# Degree of spin polarisation near the Fermi level and density of states near the Fermi level of crystals of three elements

For 12 crystals of three elements we calculated the degree of spin polarisation near the Fermi level and density of states near the Fermi level with RPBE in GPAW, and the results are gathered in the table below. The crystal structures used here had been relaxed beforehand with PBE. The mean atomic mass in the table was not calculated but simply worked out from each formula.

| crystal | structure | mean atomic mass (u) | degree of spin polarisation (%) | DOS within 0.2 eV of the Fermi level (states/eV per atom) |
|---|---|---|---|---|
| LaTiO3 | P3m1 | 47 | 99 | 0.5 |
| VCo2Si | Heusler | 49 | 75 | 0.8 |
| Fe2Co3Au3 | P-4m2 | 110 | 63 | 0.8 |
| Mn3InC | Pm-3m | 58 | 52 | 1.1 |
| MnFeNi2 | Pmmm | 57 | 48 | 0.8 |
| Fe4PdPt3 | Cmmm | 114 | 46 | 0.7 |
| Fe2BSb | P2_1 | 61 | 40 | 0.6 |
| SrRuO3 | I4/mcm | 47 | 38 | 0.4 |
| Mn3ZnC | Pm-3m | 48 | 38 | 0.6 |
| MnFeNi2 | I-4m2 | 57 | 29 | 0.7 |
| LaRu3Pb2 | P6/mmm | 143 | 24 | 1.2 |
| V3C2F | P-4m2 | 33 | 17 | 0.8 |

The degree of spin polarisation near the Fermi level ranges from 17 % for V3C2F up to 99 % for LaTiO3. In this table the degree of spin polarisation near the Fermi level and the density of states near the Fermi level show no clear relation to each other.